**Crystals of two elements, calculated density and volume per atom**

In the table, 13 crystals of two elements are given with their density and volume per atom, which were obtained from PBE calculations in VASP. Mean atomic masses are taken from the formulas and are not results of the calculations.

| crystal | structure | mean atomic mass (u) | density (g/cm³) | volume per atom (Å³) |
|---|---|---|---|---|
| RuC5 | P6/mmm | 26.9 | 4.8 | 9.2 |
| Al2C3 | Pm-3m | 18.0 | 2.5 | 11.9 |
| Si5C3 | P3m1 | 22.1 | 3.0 | 12.2 |
| Cr2Re | cubic Laves | 96.7 | 12.8 | 12.6 |
| Ti2S | R3m | 42.6 | 4.4 | 16.1 |
| W3Mo | Cu3Au type | 161.9 | 16.4 | 16.4 |
| W3Mo2 | P-6m2 | 148.7 | 13.6 | 18.1 |
| Pd2Pt | antifluorite | 136.0 | 12.2 | 18.6 |
| Sb2O | I4/mcm | 86.5 | 7.1 | 20.1 |
| CuPb | WC type | 135.4 | 10.0 | 22.4 |
| AlAs4 | P-43m | 65.3 | 4.8 | 22.7 |
| Bi6O | R-3 | 181.4 | 10.9 | 27.7 |
| Sr2Br | P4_2/nmc | 85.0 | 2.8 | 50.0 |

Crystals with a higher mean atomic mass tend to have a higher density as well. An exception is found for Sr2Br and RuC5: the mean atomic mass of Sr2Br is higher (85.0 u against 26.9 u), yet its density is lower (2.8 g/cm³ against 4.8 g/cm³). For Sr2Br and RuC5, the ordering in density is set by the volume per atom. The atoms of Sr2Br take up more room (50.0 Å³ against 9.2 Å³), and this outweighs their higher mass, since density is the ratio of the two. Likewise, Bi6O is found to have a higher mean atomic mass than Cr2Re (181.4 u and 96.7 u, respectively), yet a density that is lower (10.9 g/cm³ and 12.8 g/cm³). Bi6O is less dense than Cr2Re even though its atoms are heavier. This is because they take up more room, with a volume per atom of 27.7 Å³ against 12.6 Å³. Since density is the mean atomic mass divided by the volume per atom, the larger volume outweighs the heavier atoms. The highest density in the table is found for W3Mo (16.4 g/cm³), the lowest for Al2C3 (2.5 g/cm³). The 3 crystals that contain carbon have a mean density of 3.4 g/cm³, the others one of 9.5 g/cm³. With PBE, volumes tend to come out slightly too large, and the densities correspondingly slightly too low.